# Volume per atom and shear modulus: results for crystals of 5 elements

Below are 16 crystals of 5 elements with their volume per atom and shear modulus. We computed them with MACE-MPA-0, using MACE. The column with mean atomic mass needs no calculation. The formula fixes it.

```
crystal         structure  volume per atom (Å³)  shear modulus (GPa)  mean atomic mass (u)
GaCuHg2Se3S            Cc                 25.56                17.63                   100
Al3GaGeSb2Te           Cm                 28.59                23.81                    74
AlGa2InAs2N2           Pm                 17.70                32.94                    57
Mn4CoNiCu2Sb4       I-42m                 17.90                42.03                    79
Zn3AlGa2In3O12         Cm                 12.01                57.24                    43
Pd2PtIrSi2Ge2          Pm                 15.62                57.85                   100
Zn2Al2GaInO8           Pm                 11.06                63.26                    36
SrLi2TaNbO7        P4/nmm                 12.41                70.30                    41
BaSrTaInO6         I4/mmm                 14.57                73.73                    62
Mn2Fe2CoNiPt2        C2/m                 13.05                82.72                    91
HfNbSiGeO8          I-4m2                 11.33                82.74                    42
ZrHfSi4Sn2O16       P-4m2                 11.09                88.50                    36
Zn4Si2GeSnN8           P1                 11.74                88.76                    39
Zr4Hf2TiNbO16        Imm2                 12.73                90.55                    47
ZrSi4GeSn2O16        Fmmm                 10.11               114.93                    32
HfTi2Nb3CN5            Cm                 10.74               119.41                    53
```

Across the table, the shear modulus ranges from 17.63 GPa for GaCuHg2Se3S to 119.41 GPa for HfTi2Nb3CN5. A higher shear modulus tends to go with a smaller volume per atom. Compare Zr4Hf2TiNbO16 and Zn2Al2GaInO8. Zr4Hf2TiNbO16 has a higher shear modulus (90.55 GPa, against 63.26 GPa for Zn2Al2GaInO8), but a larger volume per atom (12.73 Å³, against 11.06 Å³). A further case is BaSrTaInO6 against Zn3AlGa2In3O12. With 73.73 GPa, BaSrTaInO6's shear modulus is higher than the 57.24 GPa of Zn3AlGa2In3O12. Even so, BaSrTaInO6's volume per atom of 14.57 Å³ is larger than the 12.01 Å³ of Zn3AlGa2In3O12. For the 5 crystals that contain gallium, the shear modulus averages 38.98 GPa. The remaining crystals average 82.87 GPa.